# Crystals of three elements, calculated densities of states near the Fermi level

The table below lists densities of states near the Fermi level for 10 crystals of three elements, calculated with RPBE in VASP. Structural relaxation was done separately, with PBEsol, before these runs. The mean atomic mass needs no calculation. It is fixed by the formula.

| crystal | structure | mean atomic mass (u) | DOS within 0.2 eV of the Fermi level (states/eV per atom) |
|---|---|---|---|
| BaWSb2 | I4/mmm | 141 | 0.5 |
| Ta2W3Mo | Cmm2 | 168 | 0.5 |
| Ta2ReW3 | Cmm2 | 183 | 0.5 |
| Ta2VC3 | Immm | 75 | 0.4 |
| WMoN2 | Pmm2 | 77 | 0.5 |
| Ta2AsP | Imm2 | 117 | 0.1 |
| TaCo6W | P-6m2 | 90 | 1.0 |
| Hf4NbN5 | I4/mmm | 88 | 0.3 |
| FeNiAs4 | R-3m | 69 | 0.6 |
| HfSnS4 | P-4m2 | 71 | 0.1 |

The data show no consistent pattern between mean atomic mass and density of states near the Fermi level.